On the substitution energy and change in volume per atom of point defects in crystals that contain germanium

Calculations with PET-OMat-S in UPET 0.3.1 provide the substitution energy and change in volume per atom of the 11 point defects in crystals that contain germanium gathered in the table below.

```
crystal	crystal structure	defect	substitution energy (eV)	change in volume (%)
PdIrGe	P4/nmm	Pb-doped, cell of 24 atoms	1.62	2.409
Sc4Ge3	I-43d	In-doped, cell of 28 atoms	1.59	1.607
Ge2SiN4	Cc	Ga-doped, cell of 28 atoms	0.40	0.950
GeSnO4	Cmmm	Bi-doped, cell of 24 atoms	2.59	6.904
Ge9Sn	R3m	In-doped, cell of 40 atoms	0.30	-0.183
TiPdGe	P-62m	Al-doped, cell of 27 atoms	0.48	0.200
Sc2Ge2O7	C2/m	Ga-doped, cell of 33 atoms	1.37	0.284
WSiGe	I4mm	Cr-doped, cell of 27 atoms	0.18	-0.982
GeSn2C	P3m1	Sb-doped, cell of 36 atoms	0.49	1.738
MnGaGe	P4/nmm	As-doped, cell of 24 atoms	0.08	0.262
Ge2SnTe2Se	Cm	P-doped, cell of 24 atoms	0.61	-3.395
```

A tendency can be seen between the two properties, in that a larger change in volume per atom usually comes with a higher substitution energy. A departure from this tendency is seen for As-doped MnGaGe and P-doped Ge2SnTe2Se. Of the two, As-doped MnGaGe has the larger change in volume per atom, 0.262 % compared with -3.395 %, whereas its substitution energy, 0.08 eV, is lower than the 0.61 eV of P-doped Ge2SnTe2Se.

The defect energies assume neutral defects and atoms exchanged with the pure elements.